This table brings together 14 crystals of space group P4/mmm and reports their mean nearest-neighbour distance and formation energy, which we compute with rMS-RPBEl in VASP 6.6.1. The formula alone determines the mean atomic mass, so this column is not a calculated result.

```
crystal,mean atomic mass (u),mean nearest-neighbour distance (Å),formation energy (eV/atom)
TaIr,186.6,2.7879,-0.608
FeSi2,37.3,2.3421,-0.354
TiAlCu2,50.5,2.5809,-0.252
TaPt,188.0,2.7919,-0.708
TaMo2,124.3,2.7505,-0.155
In4NiCu,96.9,2.6848,-0.098
In4NiPd,104.1,2.7030,-0.282
WMo2,125.2,2.7297,-0.010
NbMo2,94.9,2.7535,-0.107
FeRuSi4,44.9,2.3603,-0.348
TaAlPb2O6,71.8,2.1034,-2.004
Al4Ni3Ru,48.1,2.5105,-0.722
RuSi2,52.4,2.3787,-0.424
In4NiAg,104.3,2.7151,-0.097
```

TaPt has the largest mean nearest-neighbour distance in the table, 2.7919 Å, and TaAlPb2O6 the smallest, 2.1034 Å. As a rule, the crystals with the higher mean atomic mass also show the larger mean nearest-neighbour distance. One exception involves TaAlPb2O6 and Al4Ni3Ru. Although TaAlPb2O6 has the higher mean atomic mass, with 71.8 u against 48.1 u, its mean nearest-neighbour distance of 2.1034 Å is smaller than that of Al4Ni3Ru, 2.5105 Å.